Table of density and lattice parameter c for crystals of the NiAs type that contain carbon

Here we look at 6 crystals of the NiAs type that contain carbon. The table shows their density and lattice parameter c. We calculated these values with PET-MAD-S 1.6, using UPET 0.3.1. The average atomic mass is given for reference. It follows from the formula of each crystal.

```json
[
  {"crystal": "WC", "mean atomic mass (u)": 97.9, "density (g/cm³)": 15.4, "c (Å)": 5.744},
  {"crystal": "TaC", "mean atomic mass (u)": 96.5, "density (g/cm³)": 13.7, "c (Å)": 5.512},
  {"crystal": "HfC", "mean atomic mass (u)": 95.3, "density (g/cm³)": 11.9, "c (Å)": 5.769},
  {"crystal": "PbC", "mean atomic mass (u)": 109.6, "density (g/cm³)": 10.8, "c (Å)": 6.289},
  {"crystal": "VC", "mean atomic mass (u)": 31.5, "density (g/cm³)": 5.7, "c (Å)": 5.296},
  {"crystal": "SiC", "mean atomic mass (u)": 20.0, "density (g/cm³)": 4.0, "c (Å)": 4.759}
]
```

Which crystal has the largest lattice parameter c? The answer is PbC, with 6.289 Å. The smallest lattice parameter c is found for SiC, with 4.759 Å. A pattern appears when we sort by lattice parameter c. As the lattice parameter c becomes larger, the mean atomic mass mostly becomes higher. Some crystals may break the pattern. Take HfC and WC as a counterexample. Their lattice parameter c values are 5.769 Å and 5.744 Å. Their mean atomic mass values are 95.3 u and 97.9 u. So HfC has the larger lattice parameter c, but its mean atomic mass is lower.